### Computed density and density of states near the Fermi level of selected crystals of space group I4/mmm

The following density and density of states near the Fermi level of 9 crystals of space group I4/mmm come from calculations I ran in CP2K with PBE. I did not calculate the mean atomic mass. It follows from the chemical formula. With PBE, calculated volumes usually come out slightly above the measured values, so the densities are slightly low.

```
crystal   density (g/cm³)  DOS within 0.2 eV of the Fermi level (states/eV per atom)  mean atomic mass (u)
K2PdF4                3.4                                                      0.246                 37.23
Hf2TiCN2             11.0                                                      0.269                 74.15
CaPd2P2               6.1                                                      0.379                 62.97
Al5In2                4.4                                                      0.398                 52.08
CuAu2Sb2             10.3                                                      0.508                140.20
ScCu2                 6.2                                                      0.389                 57.35
Ni2IrSi6              6.3                                                      0.178                 53.12
NbPd3                10.9                                                      0.499                103.04
LaRu2P2               7.4                                                      0.508                 80.60
```

Where the density of states near the Fermi level is higher, the mean atomic mass tends to be higher too. Al5In2 goes against this. Its density of states near the Fermi level is higher than that of Hf2TiCN2 (0.398 states/eV per atom against 0.269 states/eV per atom), yet its mean atomic mass is lower (52.08 u against 74.15 u).